## Calculated ionisation energy, electron affinity and band gap of films with (110) faces that contain oxygen

HSE06@PBE calculations in GPAW 26.7.0 gave the ionisation energy, electron affinity and band gap listed here for 10 films with (110) faces that contain oxygen. Each structure was first relaxed with PBE.

```
crystal         crystal structure                    film  ionisation energy (eV)  electron affinity (eV)  band gap (eV)
BaO(110)                rock salt                   7.9 Å                   3.860                    0.99          2.868
CaO(110)                rock salt                   5.1 Å                   4.513                    1.67          2.840
Cs2HgO2(110)               I4/mmm                  12.8 Å                   4.841                    1.30          3.539
Mg2ZnCdO4(110)               P4mm                   4.4 Å                   6.315                    3.55          2.769
YNbO4(110)                   C2/c                   9.6 Å                   6.602                    1.19          5.416
Si2N2O(110)                Cmc2_1                   9.4 Å                   7.676                    2.60          5.075
HfO2(110)                I4_1/amd                   5.7 Å                   7.997                    2.58          5.420
Lu2Si2O7(110)                C2/m                  15.9 Å                   8.038                    2.14          5.897
Si5S8O2(110)                    –  10 Å, O at the surface                   8.402                    4.00          4.402
SnSiO4(110)              I4_1/amd                   9.3 Å                   9.248                    5.86          3.388
```

Crystals with a larger electron affinity mostly have a higher ionisation energy as well. The trend fails for Mg2ZnCdO4(110) against Lu2Si2O7(110). With the larger electron affinity (3.55 eV against 2.14 eV), Mg2ZnCdO4(110) has the lower ionisation energy (6.315 eV against 8.038 eV). CaO(110) is another exception: its electron affinity is larger than that of YNbO4(110) (1.67 eV against 1.19 eV), yet its ionisation energy of 4.513 eV is lower than the 6.602 eV of YNbO4(110). For the 4 crystals that contain silicon, the electron affinity averages 3.65 eV. For the others it averages 1.88 eV.